Values of electron affinity, band gap and ionisation energy in films that contain gallium

Below are 9 films that contain gallium with their electron affinity, band gap and ionisation energy, each calculated with RPBE using GPAW. The geometries rest on a prior relaxation with PBEsol, a different method from the one used for the values.

| crystal | crystal structure | film | electron affinity (eV) | band gap (eV) | ionisation energy (eV) |
|---|---|---|---|---|---|
| GaInAsN(11-20) | P3m1 | 5.4 Å | 4.4 | 0.25 | 4.6 |
| AlGa2AsP2(11-20) | P3m1 | 7.8 Å | 3.9 | 1.25 | 5.2 |
| Al2Ga4BiSbP4(11-20) | – | 8 Å, Bi at the surface | 3.8 | 0.91 | 4.7 |
| Al5Ga3In2N10(11-20) | – | 8 Å, In at the surface | 3.6 | 1.43 | 5.1 |
| GaN(10-10) | wurtzite | 5.5 Å | 3.6 | 2.02 | 5.6 |
| AlGa3In2N6(10-10) | P31m | 14.8 Å | 3.9 | 1.34 | 5.3 |
| Ga4Sb2AsP(010) | Cm | 6.2 Å | 4.5 | 0.16 | 4.7 |
| GaAlN2(11-20) | – | 8 Å, Ga at the surface | 3.4 | 2.23 | 5.6 |
| GaBP2(11-20) | P3m1 | 7.0 Å | 4.0 | 1.03 | 5.0 |

A higher ionisation energy generally goes along with a larger band gap in this table, although the trend is not strict. Compared with Al5Ga3In2N10(11-20), AlGa2AsP2(11-20) has a higher ionisation energy (5.2 eV against 5.1 eV) and still a band gap that is smaller (1.25 eV against 1.43 eV).